The following table gives the longitudinal speed of sound and Debye temperature of 10 crystals that contain silicon. Every value in it was calculated with PBE in CP2K 2026.2.

| crystal | longitudinal speed of sound (km/s) | elastic Debye temperature (K) |
|---|---|---|
| ZrTaSi2 (Pmmm) | 5.4 | 374.94 |
| SiGe (Imm2) | 5.9 | 396.72 |
| WSiGe (I4mm) | 6.0 | 501.22 |
| TaVSi2 (Pmmm) | 5.9 | 432.79 |
| Si7Ge (P-43m) | 7.9 | 575.04 |
| FeCo2Si (Heusler) | 6.6 | 534.54 |
| TaSi2 (P6_222) | 6.5 | 536.71 |
| Si3Ge (P-4m2) | 7.2 | 525.74 |
| Nb3Si (Pm-3n) | 6.1 | 412.76 |
| BaSi2 (P4_332) | 4.9 | 318.65 |

At one end of the range in Debye temperature stands Si7Ge with 575.04 K, at the other BaSi2 with 318.65 K. If I compare two crystals from the table, the one with the higher longitudinal speed of sound more often than not has the higher Debye temperature. Compare Si3Ge and TaSi2. The longitudinal speed of sound is 7.2 km/s for Si3Ge and 6.5 km/s for TaSi2, the Debye temperature 525.74 K and 536.71 K. Here the crystal with the higher longitudinal speed of sound has the lower Debye temperature, contrary to the trend. With 5.9 km/s and 6.0 km/s, SiGe and WSiGe are almost equal in longitudinal speed of sound. Their Debye temperature, however, is 396.72 K and 501.22 K.